This table gives calculated values of distance to the site's neighbours, maximum gap near the Fermi level, change in volume per atom and maximum atomic spin moment for 9 point defects in crystals that contain rubidium. The calculations were done with r2SCAN in VASP.

```
crystal	crystal structure	defect	mean distance to neighbours (Å)	max. gap near the Fermi level (eV)	change in volume (%)	max. spin moment of an atom (μB)
RbMgBO3	P6_3/mmc	Ge-doped, cell of 36 atoms	1.7785	2.583	5.30	0.33
RbKAl2Ge2O8	P3	4.17% H	1.8572	3.003	1.44	0.30
Rb2MnF4	I4/mmm	Ni-doped, cell of 28 atoms	2.0332	2.111	-2.14	4.57
Rb3NbO8	I-42m	F-doped, cell of 24 atoms	2.0821	2.464	4.93	0.31
Rb3Cr2Cl9	P6_3/mmc	Re-doped, cell of 28 atoms	2.3987	0.612	0.31	2.92
RbNiCl3	P6_3/mmc	Co-doped, cell of 30 atoms	2.4311	1.749	0.21	2.61
RbLiSe	P4/nmm	Pt-doped, cell of 24 atoms	2.6765	0.793	-0.03	0.56
Rb2NaFeF6	Fm-3m	Ba-doped, cell of 40 atoms	2.8596	2.752	-0.04	4.14
Rb2ZnNiCl6	P-3m1	Ba-doped, cell of 30 atoms	3.4648	2.150	-1.97	1.40
```

Of the crystals in the table, Ni-doped Rb2MnF4 has the largest maximum atomic spin moment, at 4.57 μB, and RbKAl2Ge2O8 with 4.17% H has the smallest, at 0.30 μB. There is a tendency here: the larger the change in volume per atom, the smaller the maximum atomic spin moment. It does not hold for every pair.

Compare Ge-doped RbMgBO3 with RbKAl2Ge2O8 with 4.17% H. Although Ge-doped RbMgBO3 has the larger change in volume per atom of the two (5.30 % and 1.44 %), its maximum atomic spin moment of 0.33 μB is larger than the 0.30 μB of RbKAl2Ge2O8 with 4.17% H. The same thing happens with Re-doped Rb3Cr2Cl9 and Pt-doped RbLiSe. Although Re-doped Rb3Cr2Cl9 has a larger change in volume per atom than Pt-doped RbLiSe (0.31 % versus -0.03 %), its maximum atomic spin moment is larger (2.92 μB versus 0.56 μB). The mean maximum atomic spin moment is 0.31 μB for the 3 crystals that contain oxygen, and 2.70 μB for those that do not.